Calculated ionisation energy, electron affinity and minimum direct gap of films with (110) faces

Listed below are 7 films with (110) faces with their ionisation energy, electron affinity and minimum direct gap, calculated in GPAW at the PBE level. Structural relaxation was done in advance, with r2SCAN.

```json
[
  {"crystal": "CdO(110)", "crystal structure": "zinc blende", "film": "5.4 Å", "ionisation energy (eV)": 5.5, "electron affinity (eV)": 4.720, "minimum direct gap (eV)": 0.78},
  {"crystal": "ZnSiP2(110)", "crystal structure": "I-42d", "film": "7.6 Å", "ionisation energy (eV)": 5.5, "electron affinity (eV)": 4.572, "minimum direct gap (eV)": 1.09},
  {"crystal": "AlSb(110)", "crystal structure": "zinc blende", "film": "8.7 Å", "ionisation energy (eV)": 4.7, "electron affinity (eV)": 3.878, "minimum direct gap (eV)": 1.38},
  {"crystal": "GaP(110)", "crystal structure": "zinc blende", "film": "13.6 Å", "ionisation energy (eV)": 5.3, "electron affinity (eV)": 4.235, "minimum direct gap (eV)": 1.73},
  {"crystal": "ScN(110)", "crystal structure": "zinc blende", "film": "6.8 Å", "ionisation energy (eV)": 3.6, "electron affinity (eV)": 2.071, "minimum direct gap (eV)": 1.75},
  {"crystal": "AlN(110)", "crystal structure": "zinc blende", "film": "20.1 Å", "ionisation energy (eV)": 5.6, "electron affinity (eV)": 2.867, "minimum direct gap (eV)": 2.80},
  {"crystal": "BN(110)", "crystal structure": "zinc blende", "film": "7.7 Å", "ionisation energy (eV)": 6.4, "electron affinity (eV)": 4.002, "minimum direct gap (eV)": 3.04}
]
```

- The minimum direct gap and the electron affinity tend to move in opposite directions: where the minimum direct gap is larger, the electron affinity is mostly smaller.
- BN(110) and ScN(110) depart from this tendency. The minimum direct gap of BN(110) is larger (3.04 eV against 1.75 eV), but its electron affinity is larger (4.002 eV against 2.071 eV).
- BN(110) shows the largest minimum direct gap in the table, 3.04 eV. The smallest minimum direct gap, 0.78 eV, belongs to CdO(110).
- Splitting the table gives 3 crystals that contain nitrogen, with a mean minimum direct gap of 2.53 eV. The other crystals average 1.25 eV.